## Computed Poisson's ratios of selected crystals that contain caesium

We report calculated Poisson's ratios for 13 crystals that contain caesium. Calculations used PBE in GPAW 26.7.0. Mean atomic masses are derived from the formulae and do not result from the calculations.

| crystal | structure | Poisson's ratio | mean atomic mass (u) |
|---|---|---|---|
| CsHg2 | cubic Laves | 0.35 | 178.03 |
| CsCdIF2 | Pmmm | 0.34 | 82.04 |
| Cs2Li2Br3Cl | P4mm | 0.33 | 69.36 |
| CsLiCl2 | P4/nmm | 0.32 | 52.69 |
| CsLi3S2 | P-3m1 | 0.31 | 36.31 |
| Cs2NaGaF6 | Fm-3m | 0.30 | 47.25 |
| Cs2KGaF6 | Fm-3m | 0.29 | 48.86 |
| CsK3Cl4 | Pm-3m | 0.28 | 49.00 |
| Cs2SnBr6 | Fm-3m | 0.28 | 95.99 |
| CsI | CsCl type | 0.27 | 129.91 |
| CsKTe3 | Cmc2_1 | 0.26 | 110.96 |
| Cs2TaNbO6 | Fm-3m | 0.22 | 63.57 |
| CsRbH2 | R-3m | 0.20 | 55.10 |

No correlation between Poisson's ratio and mean atomic mass can be identified from these values. Averaged over the 3 crystals that contain lithium, the Poisson's ratio is 0.32. The other crystals average 0.28. The Poisson's ratio of CsHg2, 0.35, is the maximum of the set. The minimum, 0.20, belongs to CsRbH2. Whether each of these crystals can be made is not addressed by calculations of this kind, and some exist only in computation.